This table records the effective hole mass and minimum direct gap calculated for 16 crystals that contain oxygen. VASP was used with LDA throughout. The geometries used here came from an earlier relaxation with PBE.

| crystal | hole mass (mₑ) | minimum direct gap (eV) |
|---|---|---|
| Li2TaNbO6 (R-3) | 1.8 | 2.9 |
| ZrHfTi2O8 (Cmm2) | 2.5 | 2.3 |
| HfSi2SnO8 (I-4m2) | 2.3 | 2.5 |
| WPbO4 (I4_1/amd) | 0.8 | 3.6 |
| InCu7O4 (C2/m) | 1.5 | 0.7 |
| BaHfAl2O6 (R32) | 1.1 | 3.0 |
| Na2SeO (P31m) | 2.1 | 1.0 |
| CaTi2SnO6 (P4/mmm) | 0.8 | 1.7 |
| Sn3Se2O4 (C2) | 2.1 | 0.7 |
| Sr3HfTi2O9 (P4/mmm) | 1.4 | 2.0 |
| MgWO4 (I4_1/amd) | 3.1 | 4.4 |
| ZrHfSn2O8 (Cmm2) | 1.7 | 2.4 |
| ZrHfGe2O8 (Cmm2) | 1.9 | 2.2 |
| TiSnPb2O6 (Pmm2) | 0.6 | 1.8 |
| Li2TaPO6 (R-3) | 3.4 | 3.8 |
| HfAl2PbO6 (R32) | 1.3 | 3.0 |

The minimum direct gaps did not follow the effective hole masses in any clear way. The effective hole mass ranged from 0.6 mₑ for TiSnPb2O6 to 3.4 mₑ for Li2TaPO6.